We look at 7 crystals of space group I4/mmm. Their minimum direct gaps were calculated with rMGGAC. The code was VASP 6.6.1. The crystal structures were relaxed beforehand with r2SCAN. Note on the mass column: it is taken from the formula, not from the calculations.

```
crystal  minimum direct gap (eV)  mean atomic mass (u)
Ba2PbO4                    2.579                  78.0
Ba2SiO4                    3.854                  52.4
Ba2ZrO4                    3.877                  61.4
CaO2                       3.979                  24.0
Ba2GeO4                    4.080                  58.8
Ba2SnO4                    4.107                  65.3
Ba2HfO4                    4.221                  73.9
```

Is mean atomic mass related to minimum direct gap in this table? Not in any clear way. In the series Ba2SiO4 3.854 eV, Ba2GeO4 4.080 eV, Ba2SnO4 4.107 eV, Ba2PbO4 2.579 eV, one element moves down its group. The minimum direct gap neither rises nor falls throughout. The largest minimum direct gap in the table belongs to Ba2HfO4. The smallest belongs to Ba2PbO4.